I ran PET-MAD-S 1.6 calculations in UPET for 13 films with (10-10) faces, and the table below gives the mean nearest-neighbour distance and surface energy that came out of them.

| crystal | crystal structure | film | mean nearest-neighbour distance (Å) | surface energy (J/m²) |
|---|---|---|---|---|
| Al2In(10-10) | CdI2 type | 15.9 Å | 2.8059 | 0.4 |
| Al(10-10) | hcp | 4.9 Å | 2.7230 | 0.8 |
| ZrAl2(10-10) | P6_3/mmc | 9.2 Å | 2.7442 | 1.8 |
| ZrTi2N3(10-10) | P-3m1 | 10.6 Å | 2.0517 | 2.8 |
| AlCd(10-10) | R-3m | 5.1 Å | 2.7395 | 0.5 |
| HfRe2(10-10) | P6_3/mmc | 13.6 Å | 2.6846 | 3.1 |
| InP(10-10) | wurtzite | 14.5 Å | 2.5219 | 0.6 |
| LaInPt(10-10) | P-62m | 13.4 Å | 2.8965 | 1.2 |
| NbN(10-10) | NiAs type | 12.9 Å | 2.1777 | 2.4 |
| ZrN(10-10) | NiAs type | 8.2 Å | 2.2420 | 1.8 |
| InBi(10-10) | NiAs type | 7.2 Å | 3.0476 | 0.3 |
| Zr2HfCN2(10-10) | P-3m1 | 5.6 Å | 2.0936 | 2.9 |
| WB2(10-10) | P6_3/mmc | 10.1 Å | 1.8978 | 3.6 |

The highest surface energy belongs to WB2(10-10) and the lowest surface energy belongs to InBi(10-10), with values of 3.6 J/m² and 0.3 J/m². The mean nearest-neighbour distance and the surface energy broadly run against each other here, so that a larger mean nearest-neighbour distance usually comes with a lower surface energy. Not every pair fits, though. ZrAl2(10-10) has a mean nearest-neighbour distance of 2.7442 Å and InP(10-10) one of 2.5219 Å, so ZrAl2(10-10) is the one with the larger mean nearest-neighbour distance, and still its surface energy of 1.8 J/m² is higher than the 0.6 J/m² of InP(10-10). The mean surface energy is 0.6 J/m² for the 4 crystals that contain indium and 2.2 J/m² for all the others. With a mean nearest-neighbour distance of 2.7230 Å, Al(10-10) is almost level with HfRe2(10-10) at 2.6846 Å, but the surface energy is 0.8 J/m² for Al(10-10) and 3.1 J/m² for HfRe2(10-10).